**On the formation energy, bulk modulus and Young's modulus of crystals of space group P3m1**

We consider here 7 crystals of space group P3m1, whose formation energy, bulk modulus and Young's modulus were computed with PET-MAD-S 1.6 in UPET and are listed in the table that follows. It should be borne in mind that the mean atomic mass follows from the formula rather than from the calculations.

```
crystal,formation energy (eV/atom),bulk modulus (GPa),mean atomic mass (u),Young's modulus (GPa)
BeGeAs2,-0.1687,67.51,57.87,114.66
CsKHfF6,-3.7050,25.88,51.61,24.96
Nb4As3C,-0.5530,176.71,76.05,260.48
BaZn2TeC,-0.1608,56.25,81.54,71.22
Ti3NbAl2N2,-1.1898,147.68,39.81,273.24
AlGaInH9,0.2021,55.97,18.38,88.67
PdPtPbSb,-0.3836,98.56,157.62,77.81
```

No crystal in the table exceeds AlGaInH9 in formation energy (0.2021 eV/atom), and none falls below CsKHfF6 (-3.7050 eV/atom). As far as these crystals are concerned, the bulk modulus and the formation energy seem to vary independently.